# Change in volume per atom and distance to the site's neighbours of point defects in crystals that contain nickel

We list below the change in volume per atom and distance to the site's neighbours of 11 point defects in crystals that contain nickel. None of these numbers is measured: all come from PET-OMat-S calculations run in UPET 0.3.1.

```
crystal,crystal structure,defect,change in volume (%),mean distance to neighbours (Å)
TiNi,P2_1/m,"25% Ag, −1.5% biaxial strain in the (010) plane",5.6,2.7017
TiNi4SiO8,F-43m,"Sb-doped, cell of 28 atoms",5.4,2.2688
ZnBe6Ni,R-3m,"Al-doped, cell of 32 atoms",3.7,2.5462
MnNiSb,half-Heusler,"Au-doped, cell of 24 atoms",3.7,2.7183
NiCu3Ag2Sn2,Amm2,12.5% Bi,2.2,2.9681
Ni3Si,Cu3Au type,"Zn-doped, cell of 32 atoms",0.7,2.5192
CoNiPt,P3m1,11.1% Cu,0.3,2.6279
Fe2Ni,I4/mmm,"10% Cr, −2% biaxial strain in the (001) plane",0.1,2.5221
Fe2NiPt,Cmmm,12.5% Co,0.0,2.6150
Cd2Ni3Sn2,C2/m,10% In,0.0,2.6901
NiPtSi2,Pmn2_1,"Fe-doped, cell of 32 atoms",-0.3,2.5683
```

The change in volume per atom is largest for TiNi with 25% Ag, at 5.6 %, and smallest for Fe-doped NiPtSi2, at -0.3 %. For these crystals, the change in volume per atom does not rise or fall in any regular way with the distance to the site's neighbours.

Of the crystals in the table, 3 contain platinum. Their mean change in volume per atom is 0.0 %, while that of the others is 2.7 %. The distance to the site's neighbours hardly differs between Al-doped ZnBe6Ni (2.5462 Å) and Fe-doped NiPtSi2 (2.5683 Å). Their changes in volume per atom, however, are quite different, 3.7 % against -0.3 %.